# Calculated formation energy and mean nearest-neighbour distance for crystals that contain tin

Listed below are the formation energy and mean nearest-neighbour distance of 11 crystals that contain tin. The values were calculated with UPET 0.3.1 at the PET-OMat-S level. It is not shown by such calculations that all of these crystals can be produced, and several are known only from theory.

```
crystal             formation energy (eV/atom)  mean nearest-neighbour distance (Å)
LiMg14Sn (Amm2)                        -0.0511                               3.1500
ZrSnTe4 (Cmmm)                         -0.3419                               2.8967
AlAgAu5Sn (R3m)                        -0.1001                               2.7791
Cu3Au3Sn2 (Amm2)                       -0.0189                               2.6854
AlCuSn (Ima2)                           0.0123                               2.6797
Co3Cu2AgSn2 (Pmm2)                      0.1354                               2.6077
Ni4CuAuSn2 (Amm2)                      -0.1033                               2.5930
Mn5NiGeSn (Amm2)                        0.0024                               2.5480
TiPt2SnS8 (C2/m)                       -0.5654                               2.4292
FeCu2SnS4 (Fmm2)                       -0.3368                               2.3189
Si3Ge2SnC2 (Amm2)                       0.4093                               2.0931
```

The mean nearest-neighbour distances are not ordered in any evident manner by the formation energies. Among the crystals listed, Si3Ge2SnC2 exhibits the highest formation energy, at 0.4093 eV/atom, while TiPt2SnS8 exhibits the lowest, at -0.5654 eV/atom.